Calculations with PET-OMat-S+D3(BJ) in UPET 0.3.1 supply the change in volume per atom and distance to the site's neighbours of the 18 point defects in crystals that contain oxygen shown below.

```
crystal    crystal structure                      defect  change in volume (%)  mean distance to neighbours (Å)
CsCuO                   Cmcm  Ag-doped, cell of 36 atoms                   1.3                             2.07
HfWO5                     Cc  Ta-doped, cell of 28 atoms                   0.3                             2.01
Sr2NiTeO6               I4/m  Lu-doped, cell of 30 atoms                  −1.0                             2.49
Zn5CdO6                 P3m1                     4.17% P                   2.3                             2.22
TiO2                      C2                      25% Al                   1.8                             1.76
Li2TaNbO6                R-3   W-doped, cell of 40 atoms                  −0.1                             1.99
Hf3TiO8                I-42m  Ta-doped, cell of 24 atoms                   0.1                             1.94
ZnSi2SnO7                 C2   B-doped, cell of 33 atoms                  −1.9                             1.48
La2AlFeO6                R-3  Mg-doped, cell of 40 atoms                   1.3                             2.03
ZnO              zinc blende  Al-doped, cell of 32 atoms                  −0.1                             1.81
ZrO2                P4_2/nmc   F-doped, cell of 24 atoms                  −0.5                             2.17
AlGa2InO6                 R3  Pb-doped, cell of 40 atoms                   3.8                             2.21
LuScTa2O8                 P2  Zr-doped, cell of 24 atoms                   1.3                             2.11
SiGeSn2O8               Pmmm  In-doped, cell of 48 atoms                   0.7                             2.12
K2TaNbO6              P4/mmm   W-doped, cell of 40 atoms                  −0.5                             1.96
LuAl2BiO6                 R3  Ge-doped, cell of 40 atoms                  −0.7                             2.27
ZrHfO4                  C2/m                      25% Sb                   0.5                             2.11
PbTiO3                  P4mm  In-doped, cell of 30 atoms                  −1.0                             2.39
```

The values of change in volume per atom lie between −1.9 %, found for B-doped ZnSi2SnO7, and 3.8 %, found for Pb-doped AlGa2InO6. No clear relation between the distance to the site's neighbours and the change in volume per atom can be discerned in this table. Taking separately the 3 crystals that contain aluminium, one obtains a mean change in volume per atom of 1.5 %. The remaining crystals give 0.2 %. Although the distance to the site's neighbours of F-doped ZrO2 (2.17 Å) is close to that of Pb-doped AlGa2InO6 (2.21 Å), their changes in volume per atom differ markedly: −0.5 % against 3.8 %.